This table holds calculated values for 12 crystals of space group R-3m. It gives their minimum optical phonon frequency, elastic constant C33, elastic constant C12 and density. PET-OMAD-S in UPET was used.

| crystal | min. optical phonon at Γ (cm⁻¹) | C33 (GPa) | C12 (GPa) | density (g/cm³) |
|---|---|---|---|---|
| ZrSn3Se8 | 42.53 | 64.63 | 20.73 | 5.7 |
| Sc2AlIn2N5 | 90.77 | 385.52 | 128.26 | 6.2 |
| GaInSe2 | 84.93 | 71.29 | 37.39 | 6.3 |
| Cd4TeS3 | 50.97 | 108.31 | 50.41 | 6.5 |
| Nb4CN3 | 108.34 | 437.85 | 179.23 | 8.3 |
| AlAuTe2 | 51.10 | 100.91 | 55.85 | 8.5 |
| TiMo3 | 184.91 | 279.00 | 161.41 | 9.1 |
| GaAuTe2 | 61.31 | 96.89 | 54.49 | 9.2 |
| ZrTaGe2 | 120.20 | 172.62 | 84.50 | 9.3 |
| NbMo3 | 161.78 | 312.80 | 172.38 | 10.0 |
| TaNb | −63.32 | 185.66 | 213.38 | 12.5 |
| Hf5CN4 | 80.88 | 424.26 | 137.68 | 13.8 |

The elastic constant C33 ranges from 64.63 GPa for ZrSn3Se8 to 437.85 GPa for Nb4CN3. The elastic constant C33 and the elastic constant C12 tend to rise together. A higher elastic constant C33 mostly goes with a higher elastic constant C12. Compare Hf5CN4 and TaNb. Hf5CN4 has a higher elastic constant C33, 424.26 GPa against 185.66 GPa. Yet its elastic constant C12 is lower, 137.68 GPa against 213.38 GPa.

Look at the sign of each phonon frequency. A negative sign marks an imaginary frequency, and the structure is then not stable in this form.